Minimum direct gap and ionisation energy of sheets that contain molybdenum

What this table holds is the minimum direct gap and ionisation energy of 6 sheets that contain molybdenum. None of it is measured: every value comes from r2SCAN calculations run in GPAW.

```
crystal   minimum direct gap (eV)  ionisation energy (eV)
WMoTe3S                       1.1                     5.0
MoO3                          3.7                     9.0
CdMoSO6                       3.3                     9.1
ZrMo2O8                       3.8                     9.2
Mo2TeSe3                      1.4                     5.4
W2MoS6                        1.7                     6.0
```

The minimum direct gap and the ionisation energy go the same way on the whole, in that the larger the one, the higher the other, as a rule rather than without fail. An exception is MoO3: its minimum direct gap is larger than that of CdMoSO6 (3.7 eV against 3.3 eV), yet its ionisation energy is lower (9.0 eV against 9.1 eV). Of all the crystals here, the minimum direct gap is largest for ZrMo2O8 (3.8 eV) and smallest for WMoTe3S (1.1 eV). If you split the table, the 3 crystals that contain oxygen come to a mean minimum direct gap of 3.6 eV, and the rest to 1.4 eV.